This table holds the longitudinal speed of sound, bulk modulus, Debye temperature and elastic constant C13 of 11 crystals of space group P4/mmm, calculated with SevenNet-0 in SevenNet.

| crystal | longitudinal speed of sound (km/s) | bulk modulus (GPa) | elastic Debye temperature (K) | C13 (GPa) |
|---|---|---|---|---|
| Ni2W3 | 4.71 | 297 | 225.48 | 274 |
| BeNiPt2 | 4.60 | 247 | 265.73 | 229 |
| ZrHfAsC | 5.35 | 146 | 396.82 | 43 |
| MnCoNi6 | 5.55 | 184 | 407.61 | 156 |
| BaSn2PbO6 | 5.62 | 143 | 430.06 | 84 |
| NbMoSi4 | 6.70 | 185 | 434.60 | 123 |
| SrSn2PbO6 | 5.78 | 144 | 446.97 | 81 |
| CaSn2PbO6 | 6.07 | 152 | 467.13 | 85 |
| HfVB2 | 6.29 | 207 | 485.10 | 60 |
| Zr3HfN4 | 6.79 | 267 | 492.77 | 167 |
| KLaZr2O6 | 7.12 | 159 | 526.39 | 100 |

The bulk modulus ranges from 143 GPa for BaSn2PbO6 to 297 GPa for Ni2W3. Sorting by bulk modulus roughly sorts by elastic constant C13 too, since higher bulk moduli tend to come with higher elastic constants C13. An exception is HfVB2: its bulk modulus is higher than that of CaSn2PbO6 (207 GPa against 152 GPa), yet its elastic constant C13 is lower (60 GPa against 85 GPa). The 4 crystals that contain oxygen have a mean bulk modulus of 150 GPa, the others one of 219 GPa.